**Computed volume per atom, transverse speed of sound and minimum optical phonon frequency for crystals of space group Imm2**

Listed here are 11 crystals of space group Imm2 together with their volume per atom, transverse speed of sound and minimum optical phonon frequency. All values were obtained from SevenNet-l3i5 calculations carried out in SevenNet.

```
crystal     volume per atom (Å³)  transverse speed of sound (km/s)  min. optical phonon at Γ (cm⁻¹)
TiNbVN3                     9.80                              3.95                            124.5
TaVN2                       9.94                              3.25                            109.1
CrPd3Rh5                   14.49                              2.38                             82.8
TiCoRuSi6                  14.59                              3.45                            127.8
Zn3Sn2O5                   15.03                              1.27                             44.5
TaPd3Rh5                   15.05                              2.15                             90.5
TaNbAsP                    17.03                              3.14                            119.5
TiNbO4                     18.56                              2.62                             89.3
Al5AsP4                    21.27                              3.89                             87.3
YNbO4                      22.63                              2.40                             60.6
Zn4HgTeSe4                 26.15                              1.80                             28.2
```

A higher minimum optical phonon frequency tends to go with a higher transverse speed of sound, although the relation is not strict. The tendency does not hold for TaNbAsP and Al5AsP4: TaNbAsP has the higher minimum optical phonon frequency of the two, 119.5 cm⁻¹ against 87.3 cm⁻¹, but its transverse speed of sound, 3.14 km/s, is lower than that of Al5AsP4, 3.89 km/s.

Among these crystals, TiNbVN3 shows the highest transverse speed of sound (3.95 km/s), while Zn3Sn2O5 shows the lowest (1.27 km/s). Taken as a group, the 3 crystals that contain oxygen average 2.10 km/s in transverse speed of sound. The others average 3.00 km/s.